Data set of crystals of two elements with Fermi velocity and volume per atom

This table lists 11 crystals of two elements with their Fermi velocity and volume per atom. All values were calculated with rVV10 in the unnamed code.

```
crystal,mean Fermi velocity (×10⁵ m/s),volume per atom (Å³)
Ni3Ge (Cu3Au type),1.38,11.66
Se2C (CdI2 type),5.27,17.58
ThNi2 (P6/mmm),2.78,18.83
TiCl2 (CdI2 type),2.85,19.91
CrSe2 (P-3m1),3.67,20.87
TiSe2 (P-3m1),3.46,22.43
CuBi (NiAs type),8.37,22.48
TaSe2 (CdI2 type),4.89,22.78
CuTe (Pmmn),6.02,23.74
CrTe2 (CdI2 type),5.11,26.66
Bi3As (Cm),7.06,33.18
```

The largest volume per atom in the table belongs to Bi3As, at 33.18 Å³, and the smallest to Ni3Ge, at 11.66 Å³. Crystals with a larger volume per atom mostly have a higher Fermi velocity as well, though the rule does not hold for every pair. Not every pair follows this. TiSe2 has a larger volume per atom than Se2C, 22.43 Å³ against 17.58 Å³, yet its Fermi velocity is lower: 3.46 ×10⁵ m/s against 5.27 ×10⁵ m/s. A close match in volume per atom does not mean a close match in Fermi velocity. CuBi has 22.48 Å³ and TaSe2 22.78 Å³, yet the Fermi velocity is 8.37 ×10⁵ m/s for the one and 4.89 ×10⁵ m/s for the other.